# Mean nearest-neighbour distance, density and lattice thermal conductivity at 300 K for crystals of space group R-3m

We calculated the mean nearest-neighbour distance, density and lattice thermal conductivity at 300 K of 12 crystals of space group R-3m. The method was PET-OMAD-S, and the program was UPET 0.3.1. The results are in the table.

```
crystal  mean nearest-neighbour distance (Å)  density (g/cm³)  lattice thermal conductivity at 300 K (W/(m K))
ScInN2                                  2.26              6.6                                             10.9
KBiTe2                                  3.23              5.8                                              1.4
ScGaN2                                  2.16              5.8                                             11.0
Sc3InN4                                 2.24              5.5                                             11.3
CsLaSe2                                 3.17              5.1                                              1.6
CsYSe2                                  3.03              5.1                                              2.6
Sc3GaN4                                 2.20              5.1                                              9.9
CsScSe2                                 2.91              5.0                                              2.4
RbScO2                                  2.32              4.7                                              7.3
Mg3ZnO4                                 2.11              4.4                                             10.6
Sc3AlN4                                 2.17              4.3                                             19.2
B6O                                     1.57              2.6                                            190.2
```

A higher lattice thermal conductivity at 300 K generally went with a smaller mean nearest-neighbour distance. This was a tendency, not a strict rule. An exception appeared with Sc3InN4. Its lattice thermal conductivity at 300 K of 11.3 W/(m K) exceeded the 10.6 W/(m K) of Mg3ZnO4. Its mean nearest-neighbour distance of 2.24 Å was nonetheless larger than that of Mg3ZnO4, which was 2.11 Å. Among the crystals that contain oxygen, 3 in all, the lattice thermal conductivity at 300 K averaged 69.4 W/(m K). The remaining crystals averaged 7.8 W/(m K).